Using SG4 in VASP, we calculated the substitution energy, density of states near the Fermi level, distance to the site's neighbours and change in volume per atom of 6 point defects in crystals that contain silicon, and the results are listed below.

```
crystal,crystal structure,defect,substitution energy (eV),DOS within 0.4 eV of the Fermi level (states/eV per atom),mean distance to neighbours (Å),change in volume (%)
ZrNi2Si2,I4/mmm,"Ti-doped, cell of 25 atoms",1.1,0.63,2.95,-1.1
Nb3Si,Pm-3n,"Ta-doped, cell of 32 atoms",0.2,1.06,2.94,0.0
WSi2,I4/mmm,"Ce-doped, cell of 27 atoms",3.7,0.35,2.74,4.7
Si7Ge,R-3m,"Sb-doped, cell of 32 atoms",0.4,0.45,2.68,2.3
NiSi,P2_13,"Sn-doped, cell of 32 atoms",1.5,0.37,2.55,2.8
FeSi,CsCl type,"Ga-doped, cell of 32 atoms",0.8,0.27,2.41,0.5
```

In most cases, the crystals with a larger distance to the site's neighbours also show a higher density of states near the Fermi level. Exceptions exist. For Ti-doped ZrNi2Si2, the distance to the site's neighbours is 2.95 Å and the density of states near the Fermi level 0.63 states/eV per atom, for Ta-doped Nb3Si they are 2.94 Å and 1.06 states/eV per atom, so the distance to the site's neighbours of Ti-doped ZrNi2Si2 is larger while its density of states near the Fermi level is lower. The largest distance to the site's neighbours in the table belongs to Ti-doped ZrNi2Si2 (2.95 Å). The smallest distance to the site's neighbours belongs to Ga-doped FeSi (2.41 Å). The distance to the site's neighbours of Ti-doped ZrNi2Si2 is 2.95 Å, almost the same as the 2.94 Å of Ta-doped Nb3Si. Their density of states near the Fermi level values are clearly apart, though, at 0.63 states/eV per atom and 1.06 states/eV per atom. Defects are treated as neutral, with energies taken relative to the pure elements as the source and sink of atoms.